Films that contain palladium: work function, mean nearest-neighbour distance and surface energy

The table below covers 6 films that contain palladium. For each one it gives the work function, mean nearest-neighbour distance and surface energy as I computed them with r2SCAN in GPAW 26.7.0.

```
crystal        crystal structure   film  work function (eV)  mean nearest-neighbour distance (Å)  surface energy (J/m²)
PdRuGe2(010)              Pmn2_1  5.8 Å               4.853                                2.461                   2.03
In2Pd(010)                I4/mmm  3.7 Å               3.812                                2.738                   0.71
PdGe(010)                   Pnma  5.3 Å               4.523                                2.466                   1.16
CaPd2Ge2(100)             I4/mmm  4.3 Å               4.056                                2.545                   1.04
CaPd2As2(100)             I4/mmm  4.3 Å               4.181                                2.523                   0.79
Pd4Se(001)               P-42_1c  5.6 Å               5.009                                2.406                   1.07
```

In general, the surface energy and the work function go up together here. Where the surface energy is higher, the work function tends to be larger too. I'd point to PdRuGe2(010) and Pd4Se(001) as one exception. The surface energy is 2.03 J/m² for PdRuGe2(010) and 1.07 J/m² for Pd4Se(001), while the work function is 4.853 eV for PdRuGe2(010) and 5.009 eV for Pd4Se(001), so the work function of PdRuGe2(010) is smaller despite its higher surface energy. PdRuGe2(010) has the highest surface energy in the table at 2.03 J/m², and In2Pd(010) has the lowest surface energy at 0.71 J/m². Taking only the 3 crystals that contain germanium, the average surface energy is 1.41 J/m². The remaining crystals average 0.86 J/m².